**Density of states near the Fermi level and work function for a set of films with (11-20) faces**

Here we collect calculated values of the density of states near the Fermi level and work function for 10 films with (11-20) faces. Every value comes from r2SCAN calculations run in VASP 6.6.1. The crystal structures had been relaxed beforehand with a different method, PBEsol.

| crystal | crystal structure | film | DOS within 0.2 eV of the Fermi level (states/eV per atom) | work function (eV) |
|---|---|---|---|---|
| Zr2CS(11-20) | P6_3/mmc | 5.1 Å | 0.39 | 3.250 |
| TiS(11-20) | WC type | 11.3 Å | 0.56 | 3.469 |
| Lu2ZrB6(11-20) | – | 10 Å, Zr at the surface | 0.39 | 3.871 |
| TaRu(11-20) | R-3m | 8.7 Å | 0.98 | 3.992 |
| LiSn2As2(11-20) | R-3m | 6.0 Å | 0.22 | 4.230 |
| AgRu(11-20) | WC type | 6.7 Å | 0.92 | 4.322 |
| CoRh(11-20) | R-3m | 9.1 Å | 0.91 | 4.392 |
| WN(11-20) | WC type | 8.5 Å | 0.46 | 4.538 |
| HfAs(11-20) | P6_3/mmc | 3.8 Å | 0.48 | 4.627 |
| GaSbP6(11-20) | R3m | 18.2 Å | 0.19 | 4.960 |

Knowing the work function of a crystal here tells us little about its density of states near the Fermi level. The density of states near the Fermi level ranges from 0.19 states/eV per atom for GaSbP6(11-20) up to 0.98 states/eV per atom for TaRu(11-20).